Below are 7 crystals of space group R3. The formation energy, density and lattice parameter a in the table come from RPBE calculations run in GPAW. The mean atomic mass follows from the formula alone and was not computed.

| crystal | formation energy (eV/atom) | density (g/cm³) | a (Å) | mean atomic mass (u) |
|---|---|---|---|---|
| Ru4Si3Pb | -0.174 | 9.530 | 6.8650 | 87 |
| Ru4Si3Sn | -0.363 | 8.592 | 6.8242 | 76 |
| Ru4Si3Ge | -0.492 | 8.413 | 6.7634 | 70 |
| Ru4Si3C | -0.181 | 8.018 | 6.8266 | 63 |
| AlIn3O6 | -1.679 | 6.345 | 5.4245 | 47 |
| Al3InO6 | -2.351 | 4.840 | 5.0484 | 29 |
| Mg2TiSiO6 | -2.580 | 3.644 | 5.0081 | 22 |

If you rank the rows by density, the mean atomic mass comes out in the same order with no exceptions. The series Ru4Si3Ge 8.413 g/cm³, Ru4Si3Sn 8.592 g/cm³, Ru4Si3Pb 9.530 g/cm³ changes one element down a group, and the density increases at every step.